Computed lattice parameters a of crystals with the rock-salt structure

I ran PBEsol calculations in VASP for 15 crystals with the rock-salt structure, and the table gives the lattice parameters a that came out of them. I did not calculate the mean atomic mass. It comes directly from the chemical formula.

```
crystal  a (Å)  mean atomic mass (u)
NaS      5.591                 27.52
TlI      6.885                165.64
SmO      4.944                 83.18
YO       4.758                 52.45
AuS      5.175                114.52
CrN      4.052                 33.00
PdO      4.457                 61.21
NaBr     5.916                 51.45
AgSe     5.400                 93.42
FeN      2.840                 34.93
HoSb     6.128                143.34
PrAs     5.917                107.92
CuF      4.479                 41.27
GdC      5.077                 84.63
ZrB      4.864                 51.02
```

As a tendency, the mean atomic mass and the lattice parameter a rise together in this table. PdO and NaS go against this: with 61.21 u against 27.52 u, PdO has the higher mean atomic mass, while its lattice parameter a (4.457 Å) is smaller than that of NaS (5.591 Å). Comparing GdC with NaBr gives another exception. With 84.63 u against 51.45 u, the mean atomic mass of GdC is higher, whereas its lattice parameter a is smaller: 5.077 Å against 5.916 Å.